Electron affinity and minimum direct gap of films that contain tellurium

Below are calculated electron affinity and minimum direct gap for 9 films that contain tellurium. Method: HSEsol, program: VASP. Before these calculations, the structures had been relaxed with PBEsol.

| crystal | crystal structure | film | electron affinity (eV) | minimum direct gap (eV) |
|---|---|---|---|---|
| GeTe(11-20) | R3m | 22.9 Å | 4.207 | 0.690 |
| Ge5Te2Se2S(010) | Cm | 8.0 Å | 3.981 | 1.203 |
| HgTe(110) | zinc blende | 6.9 Å | 3.970 | 1.377 |
| Sc2GeTe2Se2(010) | Imm2 | 8.5 Å | 3.924 | 1.402 |
| ScInTeS(11-20) | – | 7 Å, Te at the surface | 3.665 | 1.424 |
| Sn2TeSe(11-20) | R-3m | 4.3 Å | 3.556 | 1.598 |
| RbHfAgTe3(010) | P2_1/m | 4.2 Å | 3.544 | 2.234 |
| PbTe(001) | rock salt | 6.4 Å | 3.199 | 1.626 |
| SrTe(110) | rock salt | 4.7 Å | 2.163 | 3.008 |

There is a rough inverse trend. A larger minimum direct gap usually comes with a smaller electron affinity. This does not hold for RbHfAgTe3(010) and PbTe(001), though: the minimum direct gap of RbHfAgTe3(010) is larger (2.234 eV compared with 1.626 eV), yet its electron affinity is larger than that of PbTe(001) (3.544 eV compared with 3.199 eV). The largest minimum direct gap belongs to SrTe(110) (3.008 eV), the smallest to GeTe(11-20) (0.690 eV). Mean minimum direct gap: 1.098 eV for the 3 crystals that contain germanium, 1.878 eV for all others.